**Films with (010) faces: ionisation energy and band gap**

The table lists the ionisation energy and band gap of 15 films with (010) faces, which we calculate with PBE in CP2K 2026.2. The crystal structures stem from an earlier PBEsol relaxation.

```
crystal           crystal structure              film  ionisation energy (eV)  band gap (eV)
ZrHfO4(010)                  P2_1/m             3.4 Å                   7.414          4.364
La2MgTiO6(010)               P2_1/c             8.4 Å                   5.820          3.066
SrTaNO2(010)                 Pmc2_1             5.7 Å                   3.648          2.837
ZrO2(010)                    P2_1/c             7.8 Å                   3.673          2.196
Ge2SnC3(010)                   Imm2  10.0 Å, H-capped                   4.286          1.948
Nb2O5(010)                     Pmmn             6.4 Å                   5.901          1.766
GaIn3As2P2(010)                  Cm             4.2 Å                   5.346          1.691
Cd5HgTe3Se3(010)                 Cm             6.7 Å                   5.273          1.306
AlGaInN3(010)                    Cm             6.5 Å                   5.491          1.279
GaBSO2(010)                    Ima2            13.5 Å                   6.219          1.169
MnCd2S3(010)                   Imm2             6.0 Å                   4.957          0.943
Cd2SnO4(010)                   Pbam             5.0 Å                   5.646          0.908
AlAuS3(010)                      Cc            11.3 Å                   6.119          0.692
Si3Ge3SnC(010)                   Cm             3.8 Å                   5.031          0.666
ScGe2SbTe5(010)                  Cm             8.9 Å                   4.699          0.252
```

At 4.364 eV, the band gap of ZrHfO4(010) exceeds that of every other crystal here, and at 0.252 eV, the band gap of ScGe2SbTe5(010) falls below all the rest. We find no clear link between the band gap and the ionisation energy in this set.